The table lists the mean nearest-neighbour distances of 14 crystals of space group P2/m, calculated with PET-MAD-S 1.6+D3(BJ) in UPET. The mean atomic mass is not a calculated result but follows from the formula.

```
crystal     mean nearest-neighbour distance (Å)  mean atomic mass (u)
Sb2TeSeS                                 2.7987                  96.4
ZrPtSn2Se8                               2.6062                  96.3
Hf3TiS8                                  2.4810                  70.0
ZrHfS4                                   2.5458                  66.3
ZrSeS                                    2.6085                  67.4
GeSn3Se8                                 2.6587                  88.4
YSc2GaN4                                 2.2076                  38.1
YSc2AlN4                                 2.1994                  32.7
Zr2HfSnS8                                2.5552                  61.3
YSc2InN4                                 2.2799                  43.7
ZrHfSe2S2                                2.5865                  82.0
SnSeS                                    2.6240                  76.6
HfSeS                                    2.5823                  96.5
Si3GeO8                                  1.7820                  23.7
```

Values of mean nearest-neighbour distance range from 1.7820 Å for Si3GeO8 to 2.7987 Å for Sb2TeSeS. On the whole, the mean nearest-neighbour distance rises with the mean atomic mass.

HfSeS and SnSeS run against this: HfSeS has the higher mean atomic mass (96.5 u against 76.6 u), yet its mean nearest-neighbour distance is smaller, 2.5823 Å against 2.6240 Å. Another exception is Hf3TiS8. Although it has a higher mean atomic mass than Zr2HfSnS8 (70.0 u compared with 61.3 u), its mean nearest-neighbour distance of 2.4810 Å is smaller than the 2.5552 Å found for Zr2HfSnS8. With one element replaced by the next one down its group each time, the mean nearest-neighbour distance rises throughout: YSc2AlN4 2.1994 Å, YSc2GaN4 2.2076 Å, YSc2InN4 2.2799 Å.